### Computed mean nearest-neighbour distance, bulk modulus, minimum optical phonon frequency and maximum zone-centre phonon frequency without LO shift: crystals that contain silicon

The table lists the mean nearest-neighbour distance, bulk modulus, minimum optical phonon frequency and maximum zone-centre phonon frequency without LO shift of 14 crystals that contain silicon, as calculated with PBEsol in VASP.

| crystal | structure | mean nearest-neighbour distance (Å) | bulk modulus (GPa) | min. optical phonon at Γ (cm⁻¹) | max. phonon at Γ, no LO shift (cm⁻¹) |
|---|---|---|---|---|---|
| KAlSi | half-Heusler | 2.8855 | 37.84 | 225.76 | 303.35 |
| NaCdSi | P4/nmm | 2.8430 | 37.00 | 84.12 | 251.15 |
| ZrNbSi2 | R-3m | 2.5852 | 139.65 | 167.90 | 384.64 |
| ZrPtSi | Pnma | 2.5643 | 200.10 | 79.65 | 384.95 |
| Si5Sn2Pb | P-42m | 2.4781 | 64.10 | 51.11 | 421.19 |
| TiPtRuSi2 | I-4m2 | 2.4414 | 200.76 | 86.46 | 584.80 |
| PtIrSi2 | Pmc2_1 | 2.4078 | 219.55 | 63.58 | 446.06 |
| Pd2Si | Pnma | 2.3844 | 198.77 | 58.51 | 426.82 |
| BeAl2SiAs4 | I-42m | 2.3341 | 75.97 | 101.45 | 506.16 |
| VSiC2 | P3m1 | 1.9024 | 213.58 | 108.86 | 795.89 |
| SiGePb2O8 | Cmm2 | 1.8932 | 178.35 | 73.33 | 756.07 |
| SiTeO4 | Cmmm | 1.8658 | 206.13 | 91.89 | 752.99 |
| ZrSiO4 | Cmmm | 1.8529 | 247.76 | 133.72 | 833.87 |
| Si5SnN8 | R-3m | 1.8409 | 273.70 | 175.03 | 903.68 |

When the crystals are compared by maximum zone-centre phonon frequency without LO shift, those with the higher values are mostly found to have a higher bulk modulus too. An exception is found for BeAl2SiAs4 and ZrPtSi: the maximum zone-centre phonon frequency without LO shift of BeAl2SiAs4 is higher (506.16 cm⁻¹ against 384.95 cm⁻¹), yet its bulk modulus is lower (75.97 GPa against 200.10 GPa). The tendency is also broken by SiGePb2O8 and PtIrSi2. With 756.07 cm⁻¹, the maximum zone-centre phonon frequency without LO shift of SiGePb2O8 is higher than the 446.06 cm⁻¹ of PtIrSi2, whereas its bulk modulus of 178.35 GPa is lower than the 219.55 GPa of PtIrSi2. For Si5SnN8, a bulk modulus of 273.70 GPa is calculated, which is the highest in the table. The lowest bulk modulus is that of NaCdSi, 37.00 GPa. For Si5Sn2Pb and Pd2Si, almost equal values of maximum zone-centre phonon frequency without LO shift are found, 421.19 cm⁻¹ and 426.82 cm⁻¹, while the bulk modulus differs clearly: 64.10 GPa against 198.77 GPa.